The numbers below are calculated, not measured. They give volume per atom and band gap for 7 crystals of space group Cmm2, from WC runs in SIESTA 5.4.2. I didn't calculate the mean atomic mass. It's taken from the formula of each crystal.

```
crystal    volume per atom (Å³)  band gap (eV)  mean atomic mass (u)
Ti2GeSnO8                 10.76           1.43                    35
Zr2GeSnO8                 11.97           2.18                    42
WMo                       15.67           0.00                   140
Nb2MoO8                   13.95           1.14                    37
Si2GeSnO8                  9.43           1.86                    31
Hf2GeSnO8                 11.79           2.12                    56
Si5Sn2C                   20.52           0.00                    49
```

If you sort by band gap, the volume per atom mostly drops as you go. A larger band gap tends to mean a smaller volume per atom. It doesn't hold for every pair. Zr2GeSnO8 has a band gap of 2.18 eV and Ti2GeSnO8 one of 1.43 eV. Still, the volume per atom of Zr2GeSnO8 (11.97 Å³) is larger than that of Ti2GeSnO8 (10.76 Å³). I split the table. The 4 crystals that contain germanium average 1.90 eV in band gap. The remaining ones average 0.38 eV. In Ti2GeSnO8 1.43 eV, Zr2GeSnO8 2.18 eV, Hf2GeSnO8 2.12 eV, one element is replaced by the next one down its group. The band gap goes up at some steps and down at others.

Keep in mind that some of these crystals exist only on paper. The calculations do not tell us whether all of them can be made.